### Mean nearest-neighbour distance and density of crystals that contain iridium: calculated values

Calculations with MACE-MPA-0 in MACE gave the mean nearest-neighbour distance and density shown below for 13 crystals that contain iridium. The column for mean atomic mass follows directly from each formula and involves no calculation of the crystal.

\begin{tabular}{lrrrr}
\hline
crystal & structure & mean nearest-neighbour distance (Å) & density (g/cm³) & mean atomic mass (u) \\
\hline
NiIrSn4 & P4/mmm & 2.74 & 9.41 & 121 \\
IrSbTe & Pca2\_1 & 2.68 & 10.80 & 147 \\
Al4Ni2CuIr & Pmm2 & 2.50 & 7.84 & 60 \\
TiAlIrRu & F-43m & 2.64 & 10.73 & 92 \\
IrO2 & I4\_1/amd & 2.03 & 9.65 & 75 \\
Co8Ag3Ir3 & P3m1 & 2.55 & 12.14 & 98 \\
IrRu & CsCl type & 2.69 & 16.32 & 147 \\
PdIr3Si8 & Cmmm & 2.48 & 7.95 & 76 \\
Ba2LaIrO6 & Fm-3m & 2.24 & 7.17 & 70 \\
Sr2TiIrO6 & I4/m & 2.11 & 6.78 & 51 \\
ScIr2 & cubic Laves & 2.76 & 14.18 & 143 \\
HfVIrWO8 & Pmmm & 2.01 & 8.58 & 61 \\
NiIr2Si6 & Immm & 2.39 & 7.57 & 68 \\
\hline
\end{tabular}

The mean nearest-neighbour distance and the mean atomic mass tend to rise together. Where the mean nearest-neighbour distance is larger, the mean atomic mass is mostly higher. One exception is Al4Ni2CuIr against IrO2: Al4Ni2CuIr has the larger mean nearest-neighbour distance (2.50 Å against 2.03 Å), yet its mean atomic mass is lower (60 u against 75 u). Of all entries, ScIr2 has the largest mean nearest-neighbour distance (2.76 Å). The smallest belongs to HfVIrWO8 (2.01 Å). These calculations do not show whether all of these crystals can be made. Some exist only on paper.